Overview of density and volume per atom in crystals of space group P4/mmm that contain germanium

For this table we calculated the density and volume per atom of 17 crystals of space group P4/mmm that contain germanium, using PBE as implemented in the unnamed code. The mean atomic mass column needs no calculation of its own, since the formula fixes it.

| crystal | density (g/cm³) | mean atomic mass (u) | volume per atom (Å³) |
|---|---|---|---|
| K3Ge | 1.879 | 47 | 41.95 |
| GeBr5 | 3.375 | 79 | 38.71 |
| Ca3Ge | 2.439 | 48 | 32.83 |
| Zr4PdGe | 4.796 | 91 | 31.39 |
| GeCl5 | 2.496 | 42 | 27.71 |
| GeSn5Se6 | 5.836 | 95 | 27.03 |
| GaGeTe | 5.601 | 90 | 26.68 |
| Ge5S | 4.216 | 66 | 25.94 |
| Si3Ge2 | 3.440 | 46 | 22.16 |
| CoPdGe3 | 5.964 | 77 | 21.34 |
| InGe2O2 | 4.604 | 58 | 21.07 |
| Ge2As3 | 5.928 | 74 | 20.73 |
| PtGe | 12.271 | 134 | 18.11 |
| PtGe3 | 9.621 | 103 | 17.82 |
| CoSiGe3 | 5.807 | 61 | 17.44 |
| CrMoGe4 | 8.233 | 73 | 14.74 |
| LiGeN | 4.137 | 31 | 12.52 |

Looking at volume per atom and density side by side, most crystals with a larger volume per atom show a lower density. The trend does not hold for CoPdGe3 and LiGeN. CoPdGe3 has a larger volume per atom than LiGeN (21.34 Å³ and 12.52 Å³). Its density of 5.964 g/cm³ is still higher than the 4.137 g/cm³ of LiGeN. The atoms in CoPdGe3 weigh 77 u on average and those in LiGeN weigh 31 u. That difference is what makes CoPdGe3 denser, even with its larger volume per atom. At the upper end of the volume per atom range is K3Ge, with 41.95 Å³. At the lower end is LiGeN, with 12.52 Å³.